## On the mean nearest-neighbour distance, band gap and lattice parameter c of crystals of space group I-42m

For 8 crystals of space group I-42m I calculated the mean nearest-neighbour distance, band gap and lattice parameter c with PBEsol+D3(BJ), using GPAW 26.7.0, and the following table sets out the results.

```
crystal     mean nearest-neighbour distance (Å)  band gap (eV)    c (Å)
CdCu2GeSe4                                 2.40            0.0  10.8973
CdCu2SnSe4                                 2.42            0.0  11.2703
Mg2AlAuTe4                                 2.65            1.3  12.3893
In2CdSnAs4                                 2.60            0.0  11.9471
ZnCu2GeS4                                  2.25            0.5  10.4622
Cu2ZnSnSe4                                 2.39            0.0  11.2048
In2CdSe4                                   2.59            0.7  11.4614
In2CdSnP4                                  2.51            0.6  11.5385
```

If I compare two crystals from the table, the one with the larger mean nearest-neighbour distance more often than not has the larger lattice parameter c. I would point to CdCu2GeSe4 and Cu2ZnSnSe4 as a case that goes against this. Although CdCu2GeSe4 has the larger mean nearest-neighbour distance (2.40 Å, compared with 2.39 Å), its lattice parameter c (10.8973 Å) is smaller than that of Cu2ZnSnSe4 (11.2048 Å).